# Calculated ionisation energy and electron affinity of single layers that contain sulfur

The table lists the ionisation energy and electron affinity of 17 single layers that contain sulfur. All values were calculated with LDA in VASP. Before these calculations, the structures were relaxed with PBEsol.

| crystal | ionisation energy (eV) | electron affinity (eV) |
|---|---|---|
| WSeS | 5.6 | 3.91 |
| NbRhS4 | 6.0 | 5.78 |
| MoSeS | 5.8 | 4.21 |
| HfSn3Se6S2 | 6.2 | 6.05 |
| SnPHS3 | 5.9 | 3.92 |
| ZrHf2SnS8 | 6.6 | 5.82 |
| GeSn2Se4S2 | 6.1 | 5.69 |
| Ge3Sn3Se8S4 | 6.0 | 5.75 |
| In2S3 | 6.1 | 4.45 |
| Zr3HfSe6S2 | 5.8 | 5.50 |
| Sb2S3 | 5.6 | 4.48 |
| Sn3Se4S2 | 6.2 | 5.47 |
| HfSnS4 | 6.7 | 6.50 |
| Sn2SeS3 | 6.3 | 5.51 |
| TaNbSe2S2I4 | 5.3 | 3.95 |
| Hf2PtSnS8 | 6.4 | 5.57 |
| Bi2S3 | 6.1 | 4.69 |

As a tendency, the electron affinity is larger in crystals whose ionisation energy is higher. This does not hold for every pair. Sn3Se4S2 and NbRhS4 go against this tendency. The ionisation energy of Sn3Se4S2 is higher, 6.2 eV against 6.0 eV. Yet its electron affinity is smaller, 5.47 eV against 5.78 eV. The ionisation energy ranges from 5.3 eV for TaNbSe2S2I4 to 6.7 eV for HfSnS4. The 9 crystals that contain tin have a mean ionisation energy of 6.3 eV. For the others, the mean is 5.8 eV.